## Data set: formation energy and maximum zone-centre phonon frequency without LO shift of crystals of space group Immm

This table lists the formation energy and maximum zone-centre phonon frequency without LO shift of 13 crystals of space group Immm. We calculate all values with MACE-MPA-0 in MACE 0.3.16.

```
crystal      formation energy (eV/atom)  max. phonon at Γ, no LO shift (cm⁻¹)
InSbSe3                           -0.20                                 153.3
La2TaN3O                          -1.87                                 661.4
Zr2GeO6                           -2.69                                 607.4
Mn3Al4                            -0.15                                 425.6
ZrTi2N3                           -1.71                                 542.8
Sc2AlSi2                          -0.68                                 409.2
Nb2PtSi2                          -0.70                                 437.0
CoPt2Si6                          -0.44                                 342.7
Fe3Pt2                            -0.16                                 201.0
Ni6Cu2AuSn3                       -0.13                                 222.1
YGa2N3                            -0.52                                 539.9
SnPb2TeSe2                        -0.47                                 120.9
Mg3Zn2Se5                         -0.91                                 261.9
```

In most cases, a crystal whose formation energy is higher has a lower maximum zone-centre phonon frequency without LO shift. Compare Mn3Al4 with SnPb2TeSe2: Mn3Al4 has a higher formation energy (-0.15 eV/atom against -0.47 eV/atom), and still its maximum zone-centre phonon frequency without LO shift is higher (425.6 cm⁻¹ against 120.9 cm⁻¹). The formation energy ranges from -2.69 eV/atom for Zr2GeO6 to -0.13 eV/atom for Ni6Cu2AuSn3. Averaged over the 3 crystals that contain nitrogen, the formation energy comes to -1.37 eV/atom. The other crystals give a mean of -0.65 eV/atom.